# Density, mean nearest-neighbour distance and formation energy in a set of crystals that contain germanium

The table below gives the density, mean nearest-neighbour distance and formation energy of 7 crystals that contain germanium, calculated with PET-OMat-S in UPET 0.3.1. The mean atomic mass is not a result of the calculations. It follows directly from the formula.

| crystal | mean atomic mass (u) | density (g/cm³) | mean nearest-neighbour distance (Å) | formation energy (eV/atom) |
|---|---|---|---|---|
| TiGe2 (Immm) | 64 | 6.5 | 2.764 | −0.28 |
| PdIrGe2 (P2_1/c) | 111 | 11.3 | 2.488 | −0.40 |
| Ge3C (P-4m2) | 57 | 5.5 | 2.182 | 0.51 |
| Hf2SiGe (Pmc2_1) | 114 | 10.7 | 2.633 | −0.70 |
| GeSiC2 (Cm) | 31 | 4.6 | 1.915 | 0.06 |
| V2GeTe4 (I-4m2) | 98 | 6.2 | 2.760 | −0.08 |
| YAlGe (Cmcm) | 63 | 5.1 | 2.805 | −0.66 |

On the whole, the density and the mean atomic mass rise together: a higher density mostly goes with a higher mean atomic mass. Compare TiGe2 with V2GeTe4: the density is 6.5 g/cm³ for TiGe2 and 6.2 g/cm³ for V2GeTe4, so TiGe2 has the higher density. Its mean atomic mass, however, is lower, 64 u against 98 u. Density is mean atomic mass divided by volume per atom. For V2GeTe4, the volume per atom is 26.3 Å³ against 16.3 Å³ for TiGe2, and this difference is large enough to make V2GeTe4 less dense despite its heavier atoms. The highest density in the table belongs to PdIrGe2, at 11.3 g/cm³, and the lowest to GeSiC2, at 4.6 g/cm³.